The density and mean nearest-neighbour distance in this table rest on calculations with MACE-MPA-0 in MACE 0.3.16 and cover 14 crystals that contain titanium. The calculations do not produce the mean atomic mass. The formula alone determines it.

```
crystal,structure,mean atomic mass (u),density (g/cm³),mean nearest-neighbour distance (Å)
HfTi4N5,Immm,44.00,7.264,2.1253
Zr2HfTiNbN5,Imm2,57.17,8.322,2.2038
Hf2Ti2MoN5,Imm2,61.87,9.621,2.1649
TiSi3O8,P-43m,21.68,4.454,1.8931
TiPbSe3,Amm2,98.40,5.929,2.5105
Ba4TiRuO8,Cmmm,59.02,6.165,2.2358
TiTaSi4,Amm2,56.86,6.528,2.5028
ZrTiO4,P2_1,33.85,5.054,1.9970
Ti2Ni2Si3Ge,Pm,46.25,5.519,2.3961
Li2TiCoO4,P1,23.08,4.137,1.9838
KLaTiRuO6,P4mm,42.29,5.629,2.0976
La2TiFeSe6,Fm-3m,85.54,6.183,2.5945
ZrHfTi2O8,P2_1,41.12,5.867,1.9646
HfTiSi2,Pmmn,70.63,7.250,2.6235
```

No crystal here exceeds HfTiSi2 in mean nearest-neighbour distance (2.6235 Å), and none falls below TiSi3O8 (1.8931 Å). The table shows a tendency for the mean atomic mass to be higher when the mean nearest-neighbour distance is larger.

Compared with Hf2Ti2MoN5, TiTaSi4 has a larger mean nearest-neighbour distance (2.5028 Å against 2.1649 Å) and still a mean atomic mass that is lower (56.86 u against 61.87 u). TiPbSe3 and TiTaSi4 have nearly the same mean nearest-neighbour distance (2.5105 Å and 2.5028 Å) but clearly different mean atomic masses (98.40 u and 56.86 u).